The following table gives the maximum atomic spin moment, volume per atom and density for 15 crystals of space group C2/m. The values are results of PBEsol calculations run in VASP.

| crystal | max. spin moment of an atom (μB) | volume per atom (Å³) | density (g/cm³) |
|---|---|---|---|
| FeCuS2O8 | 3.85 | 11.50 | 3.747 |
| NaCrO2 | 2.68 | 10.00 | 4.444 |
| AlCo2Ni | 1.22 | 10.97 | 7.701 |
| SrZrFe4Ge4 | 1.90 | 15.96 | 7.206 |
| Gd2O3 | 6.78 | 14.16 | 8.505 |
| Fe2As2O7 | 3.64 | 12.02 | 4.693 |
| Ca2Mn3O8 | 2.76 | 11.37 | 4.191 |
| ZrTi2NbO8 | 0.16 | 11.29 | 4.999 |
| Zr5VN6 | 1.40 | 11.39 | 7.184 |
| Li2IrO3 | 0.54 | 12.73 | 5.526 |
| MnCo3Ni2Pt2 | 3.10 | 12.01 | 12.782 |
| Co2PdPt | 1.86 | 12.89 | 13.502 |
| MnPd | 3.54 | 14.03 | 9.547 |
| CrPtO2 | 2.56 | 10.75 | 10.778 |
| Co3Cu2 | 1.57 | 10.77 | 9.374 |

Among the entries, Co2PdPt has the highest density, at 13.502 g/cm³, and FeCuS2O8 has the lowest density, at 3.747 g/cm³. Knowledge of the density of a crystal in this table gives little indication of its volume per atom. The density of a crystal follows from two quantities: the mean atomic mass and the volume per atom. Dividing the former, in u, by the latter, in Å³, and multiplying by 1.6605 yields g/cm³. For the rest of the table the mean density is 6.426 g/cm³, whereas for the 3 crystals that contain platinum it is 12.354 g/cm³. A similar density does not imply a similar volume per atom. For MnPd and Co3Cu2, the density is 9.547 g/cm³ and 9.374 g/cm³, respectively, while the volume per atom is 14.03 Å³ and 10.77 Å³.

The results say nothing about whether every crystal listed can be produced. Some of them are known only from calculations.